## Crystals of space group R3m: minimum direct gap and minimum optical phonon frequency

The table below lists the minimum direct gap and minimum optical phonon frequency of 8 crystals of space group R3m, as calculated with rev-vdW-DF2 in VASP. Unlike the other columns, the mean atomic mass is not calculated but obtained from the formula of each crystal.

```
crystal   minimum direct gap (eV)  mean atomic mass (u)  min. optical phonon at Γ (cm⁻¹)
BAsN2                       1.377                 28.44                               11
InSe                        0.157                 96.90                               37
Bi2Te2Se                    0.374                150.43                               41
SiPbSbP                     1.092                 97.00                               42
GaInSe2                     0.202                 85.62                               43
GaInS2                      0.818                 62.17                               58
Al2SeS                      2.283                 41.25                               75
GeTe                        0.722                100.11                               83
```

In this table, the minimum optical phonon frequency and the minimum direct gap show no clear relation to each other. Among these crystals, GeTe has the highest minimum optical phonon frequency and BAsN2 the lowest.